**Fluorine interstitials: maximum shift of a host atom and defect formation energy**

Here are calculated values for 11 fluorine interstitials, covering maximum shift of a host atom and defect formation energy, obtained with PBE+D3(BJ) using VASP.

```
crystal    crystal structure                                                                      defect  max. shift of a host atom (Å)  defect formation energy (eV)
WMo3Se8                P-6m2                                            F interstitial, cell of 37 atoms                          1.427                         1.610
NbMoSe2S2               P3m1  F interstitial, −0.8% biaxial strain in the (0001) plane, cell of 25 atoms                          1.162                        -0.420
TiSeS                  P-6m2                                            F interstitial, cell of 25 atoms                          0.753                        -2.387
TiSe2              CdI2 type                                            F interstitial, cell of 28 atoms                          0.463                        -0.912
TaSnSe4                P-3m1                                            F interstitial, cell of 25 atoms                          0.404                        -1.583
WMoS4                    R3m                                            F interstitial, cell of 25 atoms                          0.218                         0.110
Mo2SeS3                 P3m1                                            F interstitial, cell of 25 atoms                          0.199                        -0.449
W2Se3S                 P-6m2                                            F interstitial, cell of 37 atoms                          0.186                         1.276
PtSe2              CdI2 type                                            F interstitial, cell of 28 atoms                          0.178                         0.046
NbMoS4                  Pmma                                            F interstitial, cell of 25 atoms                          0.139                         0.117
PtSeS                   P3m1                                            F interstitial, cell of 25 atoms                          0.126                        -1.009
```

The F interstitial in WMo3Se8 has the largest maximum shift of a host atom in the table at 1.427 Å, while the F interstitial in PtSeS has the smallest at 0.126 Å. Comparing the maximum shift of a host atom with the defect formation energy row by row, no consistent pattern shows up.